Using PBEsol+D3(BJ) in SIESTA, I worked out the minimum direct gaps for 11 crystals that contain aluminium, and these calculated values make up the table below. Prior to the calculations reported here, each structure was relaxed with r2SCAN. Unlike the other columns, the mean atomic mass comes straight from the formula rather than from the calculations.

```
crystal	structure	mean atomic mass (u)	minimum direct gap (eV)
AlIn2Sb3	I-4m2	103.65	0.19
AlGaIn6N8	P3m1	56.11	0.39
Al2CuAsSe2	I-4m2	58.40	0.77
Al2InSb3	Imm2	89.01	0.82
Al2Ga4As3P3	Pm	54.21	1.35
Al4Ga2As3P3	Pm	47.09	1.35
InAlN2	P-6m2	42.45	1.42
ZnAlInO4	Imma	38.74	2.19
AlGa5N6	P31m	38.30	2.31
Al3B5N8	Cm	15.44	3.16
AlPO4	P3_121	20.33	5.85
```

Broadly speaking, the minimum direct gap falls as the mean atomic mass rises, though there are some exceptions. One exception concerns Al2InSb3 and AlGaIn6N8. The mean atomic mass is higher for Al2InSb3 (89.01 u) than for AlGaIn6N8 (56.11 u), while the minimum direct gap of Al2InSb3, at 0.82 eV, is larger than that of AlGaIn6N8, at 0.39 eV.

The mean minimum direct gap is 1.00 eV for the 5 crystals that contain indium and 2.46 eV for all the others. The minimum direct gap is largest for AlPO4, at 5.85 eV, and smallest for AlIn2Sb3, at 0.19 eV.